### Crystals of space group P4/mmm that contain palladium compared by bulk modulus, elastic constant C11 and elastic constant C13

We calculate the bulk modulus, elastic constant C11 and elastic constant C13 of 7 crystals of space group P4/mmm that contain palladium with EAM in LAMMPS and collect the values in the table below. The mean atomic mass is not a result of the calculations but follows from the formula.

\begin{tabular}{lrrrr}
\hline
crystal & bulk modulus (GPa) & mean atomic mass (u) & C11 (GPa) & C13 (GPa) \\
\hline
FePdPt2 & 260.22 & 138.1 & 320 & 230 \\
Fe2CoPd5 & 193.67 & 87.8 & 289 & 173 \\
FeAuPd6 & 188.89 & 111.4 & 229 & 170 \\
Fe9CoPd2 & 181.07 & 64.5 & 307 & 156 \\
FePd & 175.08 & 81.1 & 268 & 157 \\
MgAuPd6 & 150.95 & 107.5 & 173 & 140 \\
Fe9Pd2Pt & 145.66 & 75.9 & 172 & 137 \\
\hline
\end{tabular}

The bulk modulus peaks at 260.22 GPa for FePdPt2 and bottoms out at 145.66 GPa for Fe9Pd2Pt. In most pairs of crystals, the one with the higher elastic constant C13 also has the higher bulk modulus. FePd and Fe9CoPd2 go against this tendency: FePd has the higher elastic constant C13 (157 GPa against 156 GPa), yet its bulk modulus is lower (175.08 GPa against 181.07 GPa).